This table gives calculated values of the elastic constant C13, formation energy and volume per atom for 10 crystals of space group I4/mmm. All calculations were carried out with PET-OMat-S in UPET.

| crystal | C13 (GPa) | formation energy (eV/atom) | volume per atom (Å³) |
|---|---|---|---|
| HfCr2N3 | 96 | −0.890 | 10.04 |
| Hf2RuN3 | 121 | −1.142 | 11.24 |
| Fe2Ni3 | 139 | 0.016 | 11.40 |
| Mn2CoNi12Pt | 150 | −0.066 | 11.41 |
| Ni2Cu2Ir | 166 | 0.137 | 12.08 |
| V3Ni2 | 136 | −0.155 | 12.19 |
| Cu2Ir | 175 | 0.145 | 12.86 |
| HfAgGe | 63 | −0.354 | 18.38 |
| Na5BrCl4 | 11 | −1.896 | 24.06 |
| HgPb2Te2Se | 15 | −0.274 | 32.73 |

As the formation energy becomes higher, the elastic constant C13 mostly becomes higher too, with some exceptions. The trend does not hold everywhere. Compare HgPb2Te2Se and Hf2RuN3, with a formation energy of −0.274 eV/atom and −1.142 eV/atom respectively. Although HgPb2Te2Se has the higher formation energy, its elastic constant C13 of 15 GPa is lower than the 121 GPa found for Hf2RuN3. Of the crystals in the table, Cu2Ir has the highest elastic constant C13 (175 GPa) and Na5BrCl4 the lowest elastic constant C13 (11 GPa). Averaged over the 4 crystals that contain nickel, the elastic constant C13 is 148 GPa. The remaining crystals average 80 GPa.